For 14 films that contain zirconium, the table gives work function, mean nearest-neighbour distance and surface energy as calculated with PBE in the unnamed plane-wave code.

```
crystal          crystal structure    film  work function (eV)  mean nearest-neighbour distance (Å)  surface energy (J/m²)
Zr3Te2S(10-10)                 R32   3.7 Å                 4.1                               2.7083                   0.84
LiZrNbCu(010)                 Pmm2  15.2 Å                 3.9                               2.6194                   1.34
CaZrSi2(010)                  Amm2   4.1 Å                 3.5                               2.6208                   1.44
ZrWSi2Ge2(010)                Amm2   9.5 Å                 3.9                               2.6447                   1.45
ZrTiSi3Ge(100)                  C2   8.7 Å                 4.0                               2.5438                   1.47
ZrTiInN(11-20)               P-6m2   8.0 Å                 3.4                               2.3062                   1.59
ZrTi2O(100)                   Cmmm   4.7 Å                 3.8                               2.1479                   1.74
ZrHf(11-20)                WC type   9.7 Å                 3.1                               3.0442                   1.74
Zr3HfO8(010)                  Immm   3.5 Å                 5.8                               2.0607                   1.86
ZrHfN2(001)                   Pmmn   5.5 Å                 3.5                               2.2034                   1.91
ZrN(10-10)               NiAs type  11.1 Å                 3.4                               2.2538                   2.05
Zr2Hf2N3(11-20)                R3m   4.8 Å                 3.3                               2.1108                   2.24
ZrTi2N3(001)                  Immm   9.3 Å                 3.4                               2.1046                   2.68
ZrHfCN(11-20)                  R3m   8.2 Å                 3.1                               2.2019                   3.01
```

ZrHf(11-20) has the largest mean nearest-neighbour distance, 3.0442 Å, and Zr3HfO8(010) the smallest, 2.0607 Å. In most cases, the crystals with the larger mean nearest-neighbour distance have the lower surface energy.

Exceptions exist. For ZrHf(11-20), the mean nearest-neighbour distance is 3.0442 Å and the surface energy 1.74 J/m², for LiZrNbCu(010) they are 2.6194 Å and 1.34 J/m², so the mean nearest-neighbour distance of ZrHf(11-20) is larger while its surface energy is higher. ZrHfCN(11-20) is a further exception: its mean nearest-neighbour distance is larger than that of Zr3HfO8(010) (2.2019 Å against 2.0607 Å), yet its surface energy is higher (3.01 J/m² against 1.86 J/m²). For ZrHfN2(001), mean nearest-neighbour distance 2.2034 Å and surface energy 1.91 J/m², for ZrHfCN(11-20), 2.2019 Å and 3.01 J/m²: close in mean nearest-neighbour distance, clearly apart in surface energy.